Films with (111) faces: surface energy and mean nearest-neighbour distance

For 14 films with (111) faces, the surface energy and mean nearest-neighbour distance were calculated with PET-OMAD-S, using UPET 0.3.1, and the results are collected in the table.

| crystal | crystal structure | film | surface energy (J/m²) | mean nearest-neighbour distance (Å) |
|---|---|---|---|---|
| Sn(111) | fcc | 13.7 Å | 0.37 | 3.2528 |
| YIn3(111) | Cu3Au type | 8.1 Å | 0.80 | 3.1633 |
| CaCl2(111) | fluorite | 3.8 Å | 0.20 | 2.9021 |
| Al(111) | fcc | 11.5 Å | 0.95 | 2.8363 |
| Au3Pd(111) | Cu3Au type | 7.1 Å | 1.16 | 2.8180 |
| Pt(111) | fcc | 11.5 Å | 1.59 | 2.7590 |
| Ta(111) | bcc | 10.4 Å | 2.85 | 2.7264 |
| Mg2Ge(111) | antifluorite | 7.3 Å | 0.64 | 2.7163 |
| Rb2SnCl6(111) | Fm-3m | 17.5 Å | 0.05 | 2.6785 |
| LiZn(111) | Fd-3m | 14.0 Å | 0.74 | 2.5690 |
| Rb2PdCl6(111) | Fm-3m | 11.4 Å | 0.07 | 2.5589 |
| Mo(111) | bcc | 4.6 Å | 3.28 | 2.4507 |
| NiSi2(111) | fluorite | 12.6 Å | 1.15 | 2.3060 |
| Ag2O(111) | Pn-3m | 5.4 Å | 0.58 | 2.0519 |

The surface energy and the mean nearest-neighbour distance show no clear relation in this table.